For 10 crystals that contain lithium, we calculated the longitudinal speed of sound, transverse speed of sound, volume per atom and bulk modulus with PBEsol, using VASP. The results are collected in the table below.

```json
[
  {"crystal": "Rb3LiI4", "structure": "Pm-3m", "longitudinal speed of sound (km/s)": 2.36, "transverse speed of sound (km/s)": 1.272, "volume per atom (Å³)": 44.5, "bulk modulus (GPa)": 12},
  {"crystal": "K4Li4Se3S", "structure": "I4mm", "longitudinal speed of sound (km/s)": 4.27, "transverse speed of sound (km/s)": 2.494, "volume per atom (Å³)": 23.1, "bulk modulus (GPa)": 27},
  {"crystal": "LiBr", "structure": "NiAs type", "longitudinal speed of sound (km/s)": 3.80, "transverse speed of sound (km/s)": 2.186, "volume per atom (Å³)": 19.7, "bulk modulus (GPa)": 29},
  {"crystal": "KLiO", "structure": "I4/mmm", "longitudinal speed of sound (km/s)": 4.95, "transverse speed of sound (km/s)": 2.365, "volume per atom (Å³)": 19.5, "bulk modulus (GPa)": 30},
  {"crystal": "BaLiAgGeSe4", "structure": "I-4", "longitudinal speed of sound (km/s)": 3.42, "transverse speed of sound (km/s)": 1.776, "volume per atom (Å³)": 25.4, "bulk modulus (GPa)": 39},
  {"crystal": "Li2InNi", "structure": "F-43m", "longitudinal speed of sound (km/s)": 4.37, "transverse speed of sound (km/s)": 2.332, "volume per atom (Å³)": 14.3, "bulk modulus (GPa)": 64},
  {"crystal": "Li2NiO2", "structure": "Immm", "longitudinal speed of sound (km/s)": 6.90, "transverse speed of sound (km/s)": 3.809, "volume per atom (Å³)": 9.2, "bulk modulus (GPa)": 107},
  {"crystal": "LiAlPtSn", "structure": "F-43m", "longitudinal speed of sound (km/s)": 3.92, "transverse speed of sound (km/s)": 1.558, "volume per atom (Å³)": 16.0, "bulk modulus (GPa)": 109},
  {"crystal": "LiPt", "structure": "WC type", "longitudinal speed of sound (km/s)": 4.07, "transverse speed of sound (km/s)": 2.145, "volume per atom (Å³)": 13.4, "bulk modulus (GPa)": 130},
  {"crystal": "CsLiTa2O6", "structure": "Fm-3m", "longitudinal speed of sound (km/s)": 6.90, "transverse speed of sound (km/s)": 3.992, "volume per atom (Å³)": 13.0, "bulk modulus (GPa)": 201}
]
```

In general, the bulk modulus is lower where the volume per atom is larger, with some exceptions. BaLiAgGeSe4 runs against this trend. Its volume per atom is larger than that of LiBr (25.4 Å³ against 19.7 Å³), yet its bulk modulus is higher (39 GPa against 29 GPa). A further exception is found for LiPt and Li2NiO2: LiPt has the larger volume per atom (13.4 Å³ against 9.2 Å³), yet its bulk modulus of 130 GPa is higher than the value of 107 GPa for Li2NiO2. A mean bulk modulus of 113 GPa is found for the 3 crystals that contain oxygen, compared with 59 GPa for the rest. The values of the bulk modulus span a range between Rb3LiI4, at 12 GPa, and CsLiTa2O6, at 201 GPa.